To get a feel for how such data can be read, we start from a table of 15 nitrogen vacancies in crystals that contain nitrogen. Their maximum shift of a host atom and defect formation energy were calculated with PET-OMat-S in UPET 0.3.1.

```
crystal       crystal structure                                                               defect  max. shift of a host atom (Å)  defect formation energy (eV)
Mg4ZrSi2SnN8                 P1                            N vacancy (site 8 of 8), cell of 31 atoms                          0.072                         4.044
Hf3TiN4                    C2/m                            N vacancy (site 4 of 5), cell of 47 atoms                          0.047                         3.378
ZrHf7CN7                     Cm                            N vacancy (site 6 of 7), cell of 31 atoms                          0.070                         3.298
Ti2Mo2CN                  I-4m2                                          N vacancy, cell of 29 atoms                          0.099                         3.145
TiMo3N4                   P-6m2                  N vacancy (next to 3 Mo and 3 Ti), cell of 31 atoms                          0.070                         3.053
Si3Ge3N8                     Pm                            N vacancy (site 1 of 8), cell of 27 atoms                          0.232                         3.053
Ca2IN                      R-3m                                          N vacancy, cell of 27 atoms                          0.160                         3.028
TiMoN2                    P-6m2                                          N vacancy, cell of 35 atoms                          0.033                         2.684
TiVCN                    P4/mmm                                          N vacancy, cell of 31 atoms                          0.116                         2.085
TaNbN2                    P-3m1                  N vacancy (next to 3 Nb and 3 Ta), cell of 31 atoms                          0.036                         2.077
ScAl2InN4                    Pm            N vacancy (next to 1 Al, 2 In and 1 Sc), cell of 31 atoms                          0.391                         1.796
AlGaIn2N4                    Pm                           N vacancy (next to 1 Al), cell of 31 atoms                          0.221                         1.559
TaN                     WC type  N vacancy, −1% biaxial strain in the (0001) plane, cell of 35 atoms                          0.025                         1.366
Fe8CN                     Fm-3m                                          N vacancy, cell of 39 atoms                          0.053                         1.122
Ga3In2N5                    R3m                            N vacancy (site 3 of 5), cell of 29 atoms                          0.145                         0.572
```

Of all the crystals listed, the N vacancy in Mg4ZrSi2SnN8 has the highest defect formation energy (4.044 eV) and the N vacancy in Ga3In2N5 the lowest (0.572 eV). It is worth checking whether the defect formation energy and the maximum shift of a host atom are related, but in this table there is no clear connection between them. Averaged over the 3 crystals that contain indium, the defect formation energy is 1.309 eV. For all the other crystals, the average is 2.694 eV.

All defects here are neutral, and their energies refer to atoms exchanged with the pure elements.